Calculations with r2SCAN+D3(BJ), carried out in the unnamed plane-wave code, give the density, formation energy and band gap of the 8 crystals that contain calcium listed below. The mean atomic mass follows from the chemical formula alone and is not a result of the calculations. It should be kept in mind that such calculations say nothing about whether every one of these crystals can be made. Some exist only on paper.

```
crystal             density (g/cm³)  formation energy (eV/atom)  band gap (eV)  mean atomic mass (u)
CaHfBr6 (Pmma)                5.329                       -1.91            1.5                 87.25
Ca2Al2Se5 (P-3m1)             3.808                       -1.54            1.4                 58.78
BaCaZr2O6 (P4/mmm)            5.308                       -3.54            3.8                 45.59
CaMgAlAgS4 (I-4)              2.905                       -1.46            2.7                 40.93
CaRu2O6 (P-31m)               5.054                       -1.57            0.0                 37.58
SrCaZrTiO6 (I-4)              4.862                       -3.54            3.3                 36.28
Ca2ZrTiO6 (I4/m)              4.349                       -3.52            3.4                 31.52
CaTiO3 (R3c)                  4.033                       -3.49            3.2                 27.19
```

Averaged over the 3 crystals that contain zirconium, the formation energy is -3.53 eV/atom. For the remaining crystals the mean is -1.99 eV/atom. In most cases, a crystal with a higher formation energy has a smaller band gap. For CaMgAlAgS4 and CaRu2O6 the tendency does not hold. With -1.46 eV/atom, the formation energy of CaMgAlAgS4 is higher than the -1.57 eV/atom of CaRu2O6, yet its band gap, 2.7 eV, is larger than 0.0 eV.